# Table of maximum atomic spin moments for crystals that contain cobalt

Calculated maximum atomic spin moments of 8 crystals that contain cobalt (WC, FLEUR). The crystal structures had been relaxed with PBE before these calculations. The mean atomic mass column comes from the formula alone.

| crystal | max. spin moment of an atom (μB) | mean atomic mass (u) |
|---|---|---|
| Fe2CoPd (R3m) | 2.83 | 69.3 |
| CoPt (P4/mmm) | 1.92 | 127.0 |
| CoCu2 (I4/mmm) | 1.66 | 62.0 |
| FeCoB (Amm2) | 2.12 | 41.9 |
| Ti2CoSi (F-43m) | 1.35 | 45.7 |
| AlCo2Cu (P4/mmm) | 0.66 | 52.1 |
| HfCo (CsCl type) | 0.83 | 118.7 |
| CoF2 (rutile) | 2.60 | 32.3 |

Maximum atomic spin moment and mean atomic mass show no clear relation in this table. The largest maximum atomic spin moment belongs to Fe2CoPd, at 2.83 μB. The smallest maximum atomic spin moment belongs to AlCo2Cu, at 0.66 μB.